### Crystals that contain sulfur: volume per atom, maximum zone-centre phonon frequency without LO shift, elastic constant C11 and elastic constant C12

The volume per atom, maximum zone-centre phonon frequency without LO shift, elastic constant C11 and elastic constant C12 of 8 crystals that contain sulfur follow. They were calculated with UPET, using PET-MAD-S 1.6.

| crystal | structure | volume per atom (Å³) | max. phonon at Γ, no LO shift (cm⁻¹) | C11 (GPa) | C12 (GPa) |
|---|---|---|---|---|---|
| Au2S | Pn-3m | 24.81 | 368 | 73.34 | 67 |
| Cd6TeSe3S2 | P3m1 | 28.57 | 283 | 71.55 | 40 |
| K3SI | R3 | 43.12 | 221 | 20.13 | 9 |
| K2Sn2CS | P3m1 | 25.37 | 472 | 80.30 | 17 |
| Mg2Cd4Se3S3 | P3m1 | 26.20 | 371 | 77.31 | 46 |
| Hg4TeSeS2 | P3m1 | 29.27 | 269 | 65.92 | 39 |
| MgHgS2 | P3m1 | 24.43 | 327 | 78.72 | 49 |
| Ag2S | Pn-3m | 26.62 | 351 | 44.08 | 48 |

The highest maximum zone-centre phonon frequency without LO shift belongs to K2Sn2CS, at 472 cm⁻¹. The lowest maximum zone-centre phonon frequency without LO shift belongs to K3SI, at 221 cm⁻¹. As a rule, the maximum zone-centre phonon frequency without LO shift is higher where the elastic constant C11 is higher. The rule is not strict. Compare Cd6TeSe3S2 and Ag2S. The elastic constant C11 of Cd6TeSe3S2 is higher: 71.55 GPa against 44.08 GPa. But its maximum zone-centre phonon frequency without LO shift is lower: 283 cm⁻¹ against 351 cm⁻¹.